# The ionisation energy, minimum direct gap and electron affinity of single layers that contain selenium

This section turns to 6 single layers that contain selenium, whose ionisation energy, minimum direct gap and electron affinity were computed with LDA as implemented in GPAW and are listed in the table that follows. The crystal structures used in these calculations had previously been relaxed with r2SCAN.

| crystal | ionisation energy (eV) | minimum direct gap (eV) | electron affinity (eV) |
|---|---|---|---|
| SnSeS | 6.39 | 1.04 | 5.53 |
| VReSe4 | 5.36 | 1.07 | 4.41 |
| BiAs5Te7Se2 | 5.26 | 0.61 | 4.84 |
| ZrHfSn2Se8 | 6.08 | 0.94 | 5.53 |
| Al3Se2S | 6.06 | 1.90 | 4.19 |
| ZrSeS | 6.16 | 0.78 | 5.44 |

There is a general tendency for the ionisation energy to increase along with the electron affinity: a larger electron affinity usually goes together with a higher ionisation energy. An exception can be seen in BiAs5Te7Se2 compared with Al3Se2S, since BiAs5Te7Se2 has a larger electron affinity (4.84 eV as opposed to 4.19 eV) but a lower ionisation energy (5.26 eV as opposed to 6.06 eV).